## Computed density, maximum zone-centre phonon frequency without LO shift and volume per atom across crystals of three elements

Set: 8 crystals of three elements. Quantities: density, maximum zone-centre phonon frequency without LO shift and volume per atom. Source: EAM calculations in LAMMPS. The mean atomic mass is not a calculated result. It follows from the formula.

```
crystal   structure  density (g/cm³)  max. phonon at Γ, no LO shift (cm⁻¹)  volume per atom (Å³)  mean atomic mass (u)
CoNi3Pd2         C2             9.90                                267.27                  12.5                 74.64
CoNi2Cu        P4mm             8.91                                311.71                  11.2                 59.97
Ta2W2Mo          Cm            16.54                                227.51                  16.6                165.11
TiNi9Mo2        R3m             8.88                                347.42                  12.0                 64.00
Au6PdPt      P4/mmm            18.76                                141.48                  16.4                185.41
Fe2NiCu2       Immm             8.47                                272.75                  11.7                 59.50
FeCoPd         P3m1             9.64                                260.32                  12.7                 73.73
Co3Ni4Cu       P4mm             8.88                                315.14                  11.1                 59.39
```

In most cases, where the volume per atom is larger, the maximum zone-centre phonon frequency without LO shift is lower. TiNi9Mo2 goes against this. Its volume per atom is larger than that of CoNi2Cu (12.0 Å³ against 11.2 Å³). Yet its maximum zone-centre phonon frequency without LO shift is higher (347.42 cm⁻¹ against 311.71 cm⁻¹). The maximum zone-centre phonon frequency without LO shift spans from 141.48 cm⁻¹ for Au6PdPt to 347.42 cm⁻¹ for TiNi9Mo2.